Distance to the site's neighbours, maximum atomic spin moment and maximum gap near the Fermi level in point defects in crystals that contain iodine

The table lists distance to the site's neighbours, maximum atomic spin moment and maximum gap near the Fermi level for 11 point defects in crystals that contain iodine. All values were calculated with PBEsol in VASP 6.6.1.

\begin{tabular}{lrrrrr}
\hline
crystal & crystal structure & defect & mean distance to neighbours (Å) & max. spin moment of an atom (μB) & max. gap near the Fermi level (eV) \\
\hline
CsIO3 & R3m & 25\% Si, −1.6\% biaxial strain in the (0001) plane & 1.583 & 0.1 & 3.32 \\
Cs2Ni3P2I2 & Fmm2 & 8.33\% Cu & 2.276 & 0.1 & 0.80 \\
CsRbAg4I6 & Amm2 & 8.33\% Te & 2.658 & 0.3 & 1.36 \\
Cs2Mg2I3Br3 & P-6m2 & Cu-doped, cell of 30 atoms & 2.726 & 0.3 & 2.84 \\
CsI3 & Pnma & Se-doped, cell of 32 atoms & 2.758 & 0.2 & 1.21 \\
NaI & rock salt & Se-doped, cell of 32 atoms & 3.054 & 0.4 & 3.23 \\
Ca2AsI & P3m1 & 11.1\% Sn & 3.065 & 0.3 & 1.01 \\
RbPb2I5 & I4/mcm & 5\% Se & 3.112 & 0.4 & 1.68 \\
RbKIBr & P4/mmm & S-doped, cell of 32 atoms & 3.329 & 0.5 & 3.31 \\
KI & Immm & 12.5\% Te, −2.25\% biaxial strain in the (110) plane & 3.505 & 0.4 & 3.00 \\
CsRbIBr & P4/mmm & 25\% Te & 3.656 & 0.4 & 2.91 \\
\hline
\end{tabular}

The largest distance to the site's neighbours belongs to CsRbIBr with 25% Te (3.656 Å). The smallest distance to the site's neighbours belongs to CsIO3 with 25% Si (1.583 Å). Look at distance to the site's neighbours and maximum atomic spin moment side by side. A larger distance to the site's neighbours usually comes with a larger maximum atomic spin moment.

Se-doped CsI3 goes against this. Its distance to the site's neighbours is larger than that of CsRbAg4I6 with 8.33% Te, 2.758 Å against 2.658 Å. Yet its maximum atomic spin moment is smaller: 0.2 μB against 0.3 μB. The 6 crystals that contain caesium have a mean distance to the site's neighbours of 2.610 Å. The others average 3.213 Å.